Using MACE with MACE-MPA-0+D3(BJ), the change in volume per atom, substitution energy and distance to the site's neighbours were calculated for 18 indium-doped crystals. The table shows the results.

| crystal | crystal structure | defect | change in volume (%) | substitution energy (eV) | mean distance to neighbours (Å) |
|---|---|---|---|---|---|
| ZnHg2Te3 | C2 | In-doped, cell of 24 atoms | -0.3 | -0.4 | 2.84 |
| Be3CdO4 | Pm | In-doped, cell of 32 atoms | 0.0 | -0.4 | 2.12 |
| TiZnO3 | C2/m | In-doped, cell of 30 atoms | 1.9 | -0.2 | 2.17 |
| BaSi2 | P4_332 | In-doped, cell of 24 atoms | 2.6 | 0.3 | 2.63 |
| ZnCdTe2 | P3m1 | In-doped, cell of 32 atoms | -0.3 | 0.4 | 2.81 |
| ZnTe | zinc blende | In-doped, cell of 32 atoms | 0.5 | 0.4 | 2.81 |
| MgZn3Se2S2 | P3m1 | In-doped, cell of 32 atoms | 0.7 | 0.4 | 2.59 |
| ZnS | zinc blende | In-doped, cell of 32 atoms | 1.4 | 0.6 | 2.47 |
| GaP | R-3m | In-doped, cell of 52 atoms | 0.8 | 0.7 | 2.53 |
| Mg2Al2Se5 | P-3m1 | In-doped, cell of 36 atoms | 1.4 | 0.8 | 2.60 |
| SiGe | R-3m | In-doped, cell of 28 atoms | 2.2 | 0.9 | 2.57 |
| TiSnO4 | I-4m2 | In-doped, cell of 30 atoms | 1.7 | 1.5 | 2.15 |
| Mg3ZnGe2O8 | R-3m | In-doped, cell of 28 atoms | 3.4 | 1.9 | 2.03 |
| Si3Ge3N8 | R3 | In-doped, cell of 28 atoms | 2.9 | 2.0 | 2.09 |
| SiGeO4 | I4_1md | In-doped, cell of 36 atoms | 3.1 | 2.9 | 2.06 |
| HfSnSe4 | P-3m1 | In-doped, cell of 24 atoms | -1.0 | 3.4 | 2.76 |
| W2Mo2Se3S5 | Cm | In-doped, cell of 24 atoms | 2.8 | 3.8 | 2.60 |
| Hf2SeS3 | P3m1 | In-doped, cell of 24 atoms | -1.1 | 4.1 | 2.62 |

In most cases, a crystal with a larger change in volume per atom has a smaller distance to the site's neighbours. In-doped BaSi2 goes against this tendency. Its change in volume per atom is larger than that of In-doped Be3CdO4 (2.6 % against 0.0 %), yet its distance to the site's neighbours, 2.63 Å, is larger than the 2.12 Å of In-doped Be3CdO4. Averaged over the 5 crystals that contain oxygen, the distance to the site's neighbours is 2.11 Å, compared with 2.61 Å for the rest.